The following table gives calculated values of electron affinity, minimum direct gap and ionisation energy for 11 films with (110) faces. All calculations used PBE and were run in CP2K. Before the calculations, each structure was relaxed using LDA.

| crystal | crystal structure | film | electron affinity (eV) | minimum direct gap (eV) | ionisation energy (eV) |
|---|---|---|---|---|---|
| ZnSe(110) | zinc blende | 9.8 Å | 3.60 | 1.9 | 5.544 |
| InSb(110) | zinc blende | 11.4 Å | 3.86 | 0.7 | 4.441 |
| GaCuSe2(110) | I-42d | 7.8 Å | 3.79 | 1.2 | 4.999 |
| AgGaS2(110) | I-42d | 4.0 Å | 3.61 | 2.8 | 6.202 |
| GaSb(110) | zinc blende | 8.6 Å | 3.84 | 1.1 | 4.417 |
| ZrO2(110) | I4_1/amd | 5.6 Å | 2.47 | 4.1 | 6.567 |
| CdO(110) | – | 14 Å, Cd at the surface | 5.34 | 0.3 | 5.671 |
| YScAl2N4(110) | – | 8 Å, Y at the surface | 1.50 | 0.3 | 1.798 |
| Ge(110) | Ia-3 | 4.9 Å, H-capped | 3.39 | 1.6 | 4.866 |
| ZrSiO4(110) | I4_1/amd | 9.3 Å | 3.42 | 4.5 | 7.817 |
| In2SbP(110) | – | 9 Å, P at the surface | 4.29 | 0.6 | 4.862 |

At one end of the ionisation energy range stands ZrSiO4(110) with 7.817 eV. At the other end stands YScAl2N4(110) with 1.798 eV. As a rule, though not without exception, a crystal with a larger minimum direct gap also has a higher ionisation energy. Compare GaSb(110) and CdO(110): the minimum direct gap is 1.1 eV for GaSb(110) and 0.3 eV for CdO(110), so GaSb(110) has the larger minimum direct gap. Its ionisation energy, however, is lower: 4.417 eV against 5.671 eV. For the 3 entries that contain oxygen, the ionisation energy averages 6.685 eV. For all other entries it averages 4.641 eV.